### Crystals that contain lanthanum, computed formation energies

This table holds calculated formation energies for 11 crystals that contain lanthanum. The calculations used PBEsol as implemented in the unnamed plane-wave code. The mean atomic mass requires no calculation beyond the formula.

| crystal | structure | mean atomic mass (u) | formation energy (eV/atom) |
|---|---|---|---|
| LaCoO3 | R-3c | 49.17 | -2.3200 |
| La4Y2O9 | R3 | 58.50 | -3.4927 |
| La2SnPbO6 | R-3 | 69.97 | -2.4198 |
| La2HSe2F | P-6m2 | 75.96 | -2.2889 |
| LaSi | Cmcm | 83.50 | -0.7741 |
| LaS | rock salt | 85.48 | -2.2566 |
| LaRhSi | P2_13 | 89.97 | -0.9632 |
| LaYSe3 | Pnma | 92.95 | -1.9506 |
| LaRh2Ge2 | I4/mmm | 98.00 | -0.9334 |
| La3PbAs3S | P-6m2 | 110.09 | -0.9942 |
| La3Sc | Imm2 | 115.42 | 0.0680 |

Where the mean atomic mass is higher, the formation energy is usually higher too. Compare LaYSe3 and LaSi: mean atomic mass 92.95 u against 83.50 u, formation energy -1.9506 eV/atom against -0.7741 eV/atom. Despite the higher mean atomic mass, LaYSe3 has the lower formation energy. La4Y2O9 sits at the bottom in formation energy with -3.4927 eV/atom. La3Sc sits at the top with 0.0680 eV/atom.